Calculated band gap, electron affinity and ionisation energy for 9 sheets that contain bismuth are given in the table. The calculations used LDA as implemented in GPAW. Before these calculations, the structures were relaxed with a different method, r2SCAN+D3(BJ).

```
crystal                    form  band gap (eV)  electron affinity (eV)  ionisation energy (eV)
BiBr3                  2 layers          2.715                   4.266                   6.981
BiI3                   2 layers          2.359                   4.277                   6.635
Bi2S3                  2 layers          0.688                   5.642                   6.330
Bi2TeSe2   parallel, Se over Se          0.817                   5.108                   5.925
BiSb3Se6           single layer          0.516                   5.248                   5.764
BiSbSe3                3 layers          0.260                   5.358                   5.618
SrBiS2F                2 layers          0.573                   4.851                   5.423
Bi2S2O                 2 layers          0.613                   4.642                   5.255
Bi2Sb4Te9          single layer          0.727                   4.392                   5.120
```

The band gap and the electron affinity broadly move in opposite directions. Crystals with a larger band gap mostly have a smaller electron affinity. One departure from the trend: Bi2S3 has a larger band gap than BiSb3Se6 (0.688 eV versus 0.516 eV), while its electron affinity is larger (5.642 eV versus 5.248 eV). Of the crystals listed, 3 contain antimony. Their mean band gap is 0.501 eV, while the others have a mean of 1.294 eV. BiSbSe3 shows the smallest band gap (0.260 eV), and BiBr3 the largest (2.715 eV).